**A table of band gaps for crystals that contain potassium**

Using PBEsol in Quantum ESPRESSO 7.5, we calculated the band gaps of 8 crystals that contain potassium, and the results are listed below. Mean atomic mass needs no calculation of the crystal. It is fixed by the formula.

```
crystal    structure  mean atomic mass (u)  band gap (eV)
KLaHfSnO6       P4mm                  57.1            2.9
KAgO          I4/mmm                  54.3            1.5
K2YTe2F         Cmmm                  73.5            0.9
K3AuH4O4        Imm2                  31.9            0.2
KLaTa2O6      P4/mmm                  63.6            0.0
KIn9Co2       P6/mmm                  99.2            0.0
K10BrN3        P-6m2                  36.6            0.0
K6TeC           C2/m                  46.8            0.0
```

On average, the band gap is 1.1 eV for the 4 crystals that contain oxygen, and 0.2 eV for the others. There is no obvious link between mean atomic mass and band gap among these crystals.

PBEsol generally gives band gaps below the measured ones.